Crystals of two elements, calculated Debye temperature, density and formation energy

This table contains 11 crystals of two elements and their Debye temperature, density and formation energy, each calculated with optB88-vdW in CP2K.

```
crystal	structure	elastic Debye temperature (K)	density (g/cm³)	formation energy (eV/atom)
ZrN	rock salt	649	7.120	-2.02
TiRu	CsCl type	482	8.490	-0.78
TiN	rock salt	915	5.351	-2.03
ScPt3	Cu3Au type	316	16.261	-1.11
PdGe	Pnma	287	8.679	-0.38
HfRu	CsCl type	344	13.700	-0.86
TaSe2	Pa-3	251	8.513	-0.39
PdTe	zinc blende	52	6.789	-0.02
GeS	rock salt	401	4.156	-0.43
SrCa3	Cu3Au type	178	1.935	0.02
HfN	rock salt	491	13.789	-2.10
```

TiN shows the highest Debye temperature, 915 K, while PdTe shows the lowest Debye temperature, 52 K. Across the table, the Debye temperature generally falls as the formation energy rises. The tendency does not hold for TiRu and ScPt3. Although TiRu has the higher formation energy, -0.78 eV/atom compared with -1.11 eV/atom, its Debye temperature of 482 K is higher than the 316 K of ScPt3. Moving down the group in the series TiN 915 K, ZrN 649 K, HfN 491 K, the Debye temperature drops at each step.